### Computed formation energy, density and lattice parameter a for a set of crystals of space group P4/nmm that contain antimony

Listed below are the formation energy, density and lattice parameter a of 10 crystals of space group P4/nmm that contain antimony, each of them calculated at the PET-OMat-S level with UPET.

```
crystal,formation energy (eV/atom),density (g/cm³),a (Å)
Sc2Sb,-0.774,5.003,4.233
ScHfSb,-0.649,8.255,4.239
BaMg2Sb2,-0.609,4.633,5.364
Li2Sb,-0.490,3.728,3.888
Na2LaBiSb,-0.432,5.508,4.930
MgScBiSb,-0.379,6.558,4.417
NbGeSb,-0.334,8.149,3.759
Na2YBiSb,-0.241,5.170,4.837
NaPbSb,-0.171,5.625,5.114
Na2ScBiSb,-0.137,4.453,4.322
```

For the crystals considered here, knowing the lattice parameter a says little about the formation energy, as no consistent relation between them can be seen. Within this set, BaMg2Sb2 has the largest lattice parameter a, at 5.364 Å, whereas NbGeSb has the smallest lattice parameter a, at 3.759 Å.